Below are 6 films that contain nitrogen with their density of states near the Fermi level and work function, as calculated using SIESTA with optB88-vdW. Structures used here had been relaxed beforehand with PBEsol.

```
crystal	crystal structure	film	DOS within 0.2 eV of the Fermi level (states/eV per atom)	work function (eV)
Ta2NbN3(10-10)	P-62m	18.0 Å	0.32	4.64
TaN(10-10)	P-62m	15.0 Å	0.37	3.67
Ti3CrN4(010)	C2/m	7.4 Å	0.48	3.50
HfNbN2(001)	Pmmn	10.5 Å	0.38	3.18
Zr2HfTiN2(010)	Amm2	11.4 Å	0.82	2.80
Zr2HfTi3N6(100)	C2/m	14.0 Å	0.42	2.77
```

The largest work function in the table belongs to Ta2NbN3(10-10) (4.64 eV), the smallest to Zr2HfTi3N6(100) (2.77 eV). By and large, work function decreases as density of states near the Fermi level increases across these crystals. Against the tendency, Ti3CrN4(010) shows a higher density of states near the Fermi level than HfNbN2(001) (0.48 states/eV per atom vs. 0.38 states/eV per atom), while its work function is larger (3.50 eV vs. 3.18 eV). Splitting the table, the 3 crystals that contain hafnium average 2.92 eV in work function, while the remaining ones average 3.94 eV.